Each of the 12 crystals of space group Cm in the table has its transverse speed of sound, Poisson's ratio and band gap from a calculation with PBEsol, run in the unnamed plane-wave code.

| crystal | transverse speed of sound (km/s) | Poisson's ratio | band gap (eV) |
|---|---|---|---|
| Si9GeSn2 | 3.82 | 0.2342 | 0.2 |
| Na2Mg2SbP | 2.37 | 0.2448 | 0.3 |
| Si7Ge4Pb | 3.27 | 0.2459 | 0.0 |
| AlGa5As3P3 | 3.23 | 0.2471 | 1.0 |
| Al3Ga3AsP5 | 3.70 | 0.2605 | 1.4 |
| GaIn2AsP2 | 2.65 | 0.2803 | 0.4 |
| AlIn5As2P4 | 2.60 | 0.2895 | 0.6 |
| CuAgSi4P6 | 3.69 | 0.2923 | 0.0 |
| Na2LiTaSe3S | 1.16 | 0.3121 | 2.7 |
| MgZn2Te2Se | 1.95 | 0.3252 | 0.9 |
| In3Ag3TeSe5 | 1.78 | 0.3477 | 0.0 |
| Mg2ZnCd3O6 | 2.22 | 0.3881 | 0.4 |

The Poisson's ratio ranges from 0.2342 for Si9GeSn2 to 0.3881 for Mg2ZnCd3O6. As a rule, though not without exceptions, a higher transverse speed of sound goes with a lower Poisson's ratio in this table.

Compare CuAgSi4P6 with Na2Mg2SbP: a higher transverse speed of sound for CuAgSi4P6 (3.69 km/s against 2.37 km/s) comes with a higher Poisson's ratio (0.2923 against 0.2448). Averaged over the 3 crystals that contain selenium, the Poisson's ratio is 0.3283. For the remaining crystals it is 0.2759.